Calculated outward shift of the neighbours, defect formation energy and maximum atomic spin moment of point defects in crystals that contain zinc

The table lists outward shift of the neighbours, defect formation energy and maximum atomic spin moment for 6 point defects in crystals that contain zinc, calculated with PBEsol in Quantum ESPRESSO.

| crystal | crystal structure | defect | mean outward shift of neighbours (Å) | defect formation energy (eV) | max. spin moment of an atom (μB) |
|---|---|---|---|---|---|
| MnZn | CsCl type | Mn-on-Zn antisite, cell of 32 atoms | -0.05 | 0.666 | 2.83 |
| ZnCdO2 | R3m | Cd vacancy, cell of 27 atoms | 0.02 | 4.622 | 0.26 |
| Mg3ZnO4 | R-3m | Zn vacancy, cell of 31 atoms | 0.08 | 5.457 | 0.22 |
| InGaZnO4 | R3m | Zn vacancy, cell of 27 atoms | 0.15 | 6.060 | 0.41 |
| MgZnO2 | P3m1 | Mg vacancy, cell of 35 atoms | 0.21 | 8.476 | 0.25 |
| Zn2TeS | P3m1 | Te-on-Zn antisite (site 6 of 6), cell of 36 atoms | 0.28 | 3.129 | 0.02 |

Of all crystals here, the Mn-on-Zn antisite in MnZn has the largest maximum atomic spin moment and the Te-on-Zn antisite in Zn2TeS the smallest. A smaller outward shift of the neighbours is mostly found in crystals whose maximum atomic spin moment is larger. Compare the Zn vacancy in InGaZnO4 and the Cd vacancy in ZnCdO2: the maximum atomic spin moment is larger for the Zn vacancy in InGaZnO4 (0.41 μB, against 0.26 μB), but the outward shift of the neighbours is larger (0.15 Å, against 0.02 Å).

Neutral defects only. Atoms are exchanged with the pure elements.